# Table of crystals that contain phosphorus with Young's modulus, formation energy, Debye temperature and minimum optical phonon frequency

For 9 crystals that contain phosphorus I calculated the Young's modulus, formation energy, Debye temperature and minimum optical phonon frequency with PET-OMat-S, using UPET 0.3.1, and collected the results in the table below.

| crystal | structure | Young's modulus (GPa) | formation energy (eV/atom) | elastic Debye temperature (K) | min. optical phonon at Γ (cm⁻¹) |
|---|---|---|---|---|---|
| AlGa2BiP4 | Pm | 56.68 | -0.1879 | 256 | 49 |
| GaIn2SbP2 | Imm2 | 77.38 | -0.2113 | 276 | 60 |
| Cr2AsP | P-6m2 | 122.85 | -0.2659 | 402 | 191 |
| TiAlGa2P4 | Pm | 74.10 | -0.4219 | 350 | 65 |
| Fe3NiP2 | Pmn2_1 | 221.36 | -0.4899 | 509 | 125 |
| Al3As2P | Cmc2_1 | 105.69 | -0.5263 | 424 | 79 |
| NiMoP2 | P-3m1 | 257.58 | -0.5316 | 543 | 153 |
| Sr4In2PN | Amm2 | 36.27 | -0.5880 | 193 | 33 |
| Al2PN | R3m | 153.57 | -0.6984 | 631 | 158 |

Looking down the columns, crystals with a higher Young's modulus usually also show a higher Debye temperature. GaIn2SbP2 and TiAlGa2P4 go against the trend. The Young's modulus is higher for GaIn2SbP2 (77.38 GPa versus 74.10 GPa), but the Debye temperature of GaIn2SbP2 (276 K) is lower than that of TiAlGa2P4 (350 K). Averaged over the 3 crystals that contain gallium, the Young's modulus comes to 69.39 GPa, compared with 149.55 GPa for the remaining ones.